## Summary of ionisation energy, electron affinity and minimum direct gap across films with (11-20) faces

For 9 films with (11-20) faces, the table lists ionisation energy, electron affinity and minimum direct gap. These are calculated values, obtained with revPBE+D3(BJ) in CP2K. The structures had already been relaxed with PBEsol before any of these calculations.

| crystal | crystal structure | film | ionisation energy (eV) | electron affinity (eV) | minimum direct gap (eV) |
|---|---|---|---|---|---|
| CdTe(11-20) | wurtzite | 4.6 Å | 5.46 | 2.83 | 2.6 |
| Li2SnN2(11-20) | P-3m1 | 6.5 Å | 4.19 | 3.39 | 0.9 |
| LaLuCO(11-20) | R3m | 7.1 Å | 2.38 | 1.65 | 0.7 |
| NaBiS2(11-20) | R-3m | 8.0 Å | 4.65 | 2.77 | 2.0 |
| MgZnCd2S4(11-20) | P3m1 | 8.0 Å | 6.12 | 3.72 | 2.4 |
| ZnSiN2(11-20) | P3m1 | 6.1 Å | 5.26 | 3.88 | 1.4 |
| MgO(11-20) | wurtzite | 5.0 Å | 5.02 | 2.29 | 2.7 |
| GaAlAs2(11-20) | R3m | 12.1 Å | 5.07 | 4.09 | 1.3 |
| InGaZnO4(11-20) | R3m | 6.6 Å | 6.22 | 4.50 | 1.8 |

The table suggests that the ionisation energy tends to be higher in crystals whose electron affinity is larger, at least as a rule. The trend breaks down for Li2SnN2(11-20) and MgO(11-20). Although Li2SnN2(11-20) has the larger electron affinity of the two (3.39 eV and 2.29 eV), its ionisation energy is lower than that of MgO(11-20) (4.19 eV and 5.02 eV). There's a further case with GaAlAs2(11-20) and CdTe(11-20). Of the two, GaAlAs2(11-20) has the larger electron affinity, 4.09 eV compared with 2.83 eV, but its ionisation energy of 5.07 eV is lower than the 5.46 eV of CdTe(11-20). InGaZnO4(11-20) has the largest electron affinity in the table, at 4.50 eV, and LaLuCO(11-20) the smallest, at 1.65 eV.